We calculate the volume per atom, formation energy and maximum atomic spin moment of 6 crystals of three elements with r2SCAN in the unnamed code, and the table below gives the results. The formula alone gives the mean atomic mass, so this column is not a calculated result.

```
crystal,structure,volume per atom (Å³),formation energy (eV/atom),max. spin moment of an atom (μB),mean atomic mass (u)
CoNiSe2,R-3m,18.1,-0.0384,0.782,69
V2Mn2O7,C2/m,12.4,-2.4300,3.975,29
NbVC2,P-6m2,11.9,-0.4765,0.685,42
Zn2Ni5Cu,I4/mmm,11.1,-0.0904,0.516,61
ZrRuN2,P4/mmm,11.0,-0.7231,0.352,55
LiCo2O4,spinel,8.9,-1.5290,0.366,27
```

Of all entries, CoNiSe2 shows the largest volume per atom (18.1 Å³) and LiCo2O4 the smallest volume per atom (8.9 Å³). We see maximum atomic spin moment and volume per atom move together in most rows: a crystal with a larger maximum atomic spin moment usually has a larger volume per atom. V2Mn2O7 and CoNiSe2 go against this tendency. The maximum atomic spin moment of V2Mn2O7 is larger (3.975 μB against 0.782 μB), yet its volume per atom is smaller (12.4 Å³ against 18.1 Å³).